**Mean nearest-neighbour distance and surface energy of films with (100) faces**

The table below gives calculated values of the mean nearest-neighbour distance and surface energy for 9 films with (100) faces. All calculations used PET-OMAD-S as implemented in UPET.

| crystal | crystal structure | film | mean nearest-neighbour distance (Å) | surface energy (J/m²) |
|---|---|---|---|---|
| WMoC2(100) | Imm2 | 5.8 Å | 2.0758 | 3.7 |
| Mg2ZnO3(100) | C2/m | 12.8 Å | 2.1059 | 0.8 |
| Sc4InN5(100) | I4/m | 14.4 Å | 2.1453 | 1.7 |
| Zn2CdSeS2(100) | Imm2 | 5.9 Å | 2.3447 | 0.5 |
| Ga(100) | Cmce | 4.5 Å | 2.4860 | 0.6 |
| TiSe(100) | Pnma | 12.8 Å | 2.4942 | 1.5 |
| WGe2(100) | I4/mmm | 5.0 Å | 2.5343 | 1.9 |
| NbWMoSi6(100) | Fmm2 | 9.1 Å | 2.5505 | 2.1 |
| NaAlGe(100) | P4/nmm | 8.3 Å | 2.7188 | 0.6 |

In the present data, surface energy and mean nearest-neighbour distance vary largely independently of each other. Among the crystals listed, the largest mean nearest-neighbour distance is found for NaAlGe(100), at 2.7188 Å, while WMoC2(100) has the smallest, at 2.0758 Å.